Computed distance to the site's neighbours, density of states near the Fermi level and change in volume per atom for a set of point defects in crystals that contain carbon

For 12 point defects in crystals that contain carbon, the distance to the site's neighbours, density of states near the Fermi level and change in volume per atom were computed with PBE+D3(BJ). The program used was CP2K 2026.2. The table summarises the results.

```json
[
  {"crystal": "SnGeSiC", "crystal structure": "R3m", "defect": "As-doped, cell of 28 atoms", "mean distance to neighbours (Å)": 2.203, "DOS within 0.4 eV of the Fermi level (states/eV per atom)": 0.131, "change in volume (%)": -0.6},
  {"crystal": "Si3Ge4Sn3C2", "crystal structure": "Pmm2", "defect": "12.5% As", "mean distance to neighbours (Å)": 2.529, "DOS within 0.4 eV of the Fermi level (states/eV per atom)": 0.156, "change in volume (%)": 0.4},
  {"crystal": "Si2GeC", "crystal structure": "Cm", "defect": "12.5% N", "mean distance to neighbours (Å)": 2.066, "DOS within 0.4 eV of the Fermi level (states/eV per atom)": 0.120, "change in volume (%)": 0.4},
  {"crystal": "Si5Ge2C3", "crystal structure": "I-4m2", "defect": "16.7% N", "mean distance to neighbours (Å)": 1.946, "DOS within 0.4 eV of the Fermi level (states/eV per atom)": 0.219, "change in volume (%)": 0.6},
  {"crystal": "SiC", "crystal structure": "I4/mmm", "defect": "B-doped, +2% biaxial strain in the (001) plane, cell of 32 atoms", "mean distance to neighbours (Å)": 2.059, "DOS within 0.4 eV of the Fermi level (states/eV per atom)": 0.163, "change in volume (%)": 0.7},
  {"crystal": "Si4PbC5", "crystal structure": "R3m", "defect": "Ge-doped, cell of 40 atoms", "mean distance to neighbours (Å)": 2.003, "DOS within 0.4 eV of the Fermi level (states/eV per atom)": 0.032, "change in volume (%)": 0.8},
  {"crystal": "Si2Ge2C", "crystal structure": "R3m", "defect": "25% Ga", "mean distance to neighbours (Å)": 2.001, "DOS within 0.4 eV of the Fermi level (states/eV per atom)": 0.190, "change in volume (%)": 0.9},
  {"crystal": "Ge3C", "crystal structure": "P3m1", "defect": "Bi-doped, cell of 32 atoms", "mean distance to neighbours (Å)": 2.747, "DOS within 0.4 eV of the Fermi level (states/eV per atom)": 0.236, "change in volume (%)": 1.3},
  {"crystal": "LiC6", "crystal structure": "P6/mmm", "defect": "2.78% B", "mean distance to neighbours (Å)": 1.488, "DOS within 0.4 eV of the Fermi level (states/eV per atom)": 0.154, "change in volume (%)": 1.4},
  {"crystal": "Si3GeC2", "crystal structure": "P3m1", "defect": "Bi-doped, cell of 24 atoms", "mean distance to neighbours (Å)": 2.346, "DOS within 0.4 eV of the Fermi level (states/eV per atom)": 0.163, "change in volume (%)": 2.7},
  {"crystal": "Si3Ge2C", "crystal structure": "I-4m2", "defect": "P-doped, cell of 30 atoms", "mean distance to neighbours (Å)": 2.423, "DOS within 0.4 eV of the Fermi level (states/eV per atom)": 0.141, "change in volume (%)": 3.3},
  {"crystal": "Si2Ge3C", "crystal structure": "P3m1", "defect": "Sb-doped, cell of 24 atoms", "mean distance to neighbours (Å)": 2.576, "DOS within 0.4 eV of the Fermi level (states/eV per atom)": 0.140, "change in volume (%)": 3.4}
]
```

If we compare change in volume per atom and distance to the site's neighbours, no consistent pattern emerges in this set. Among these crystals, the change in volume per atom is largest for Sb-doped Si2Ge3C and smallest for As-doped SnGeSiC, with values of 3.4 % and -0.6 % respectively.